# Table of Grüneisen parameter, estimated Vickers hardness and elastic constant C11 for crystals that contain tin

Calculations with PET-OMAD-S in UPET 0.3.1 provided the Grüneisen parameter, estimated Vickers hardness and elastic constant C11 of the 9 crystals that contain tin in the table.

| crystal | structure | Grüneisen parameter at 300 K | estimated Vickers hardness (GPa) | C11 (GPa) |
|---|---|---|---|---|
| Si5Sn | P3m1 | 0.193 | 5.73 | 132.32 |
| Si5Sn3 | P-4m2 | 0.394 | 4.78 | 112.19 |
| Si2GeSn | P-4m2 | 0.480 | 5.46 | 120.33 |
| Si5Sn3 | P-43m | 0.507 | 4.69 | 92.99 |
| SiSn | P3m1 | 0.523 | 4.18 | 99.75 |
| SiGe2Sn | P-4m2 | 0.524 | 4.29 | 103.93 |
| Si3Sn | R3m | 0.544 | 5.20 | 120.32 |
| SiSn7 | P-43m | 0.565 | 2.67 | 60.18 |
| SiSn | P-6m2 | 0.646 | 4.48 | 97.81 |

Among the listed crystals, the Grüneisen parameter is largest for SiSn (P-6m2) (0.646) and smallest for Si5Sn (0.193). Crystals with a larger Grüneisen parameter tend to have a lower estimated Vickers hardness, although not without exception. One deviation concerns Si3Sn and Si5Sn3 (P-43m): with 0.544 against 0.507, Si3Sn has the larger Grüneisen parameter, yet its estimated Vickers hardness, 5.20 GPa, is higher than the 4.69 GPa of Si5Sn3 (P-43m).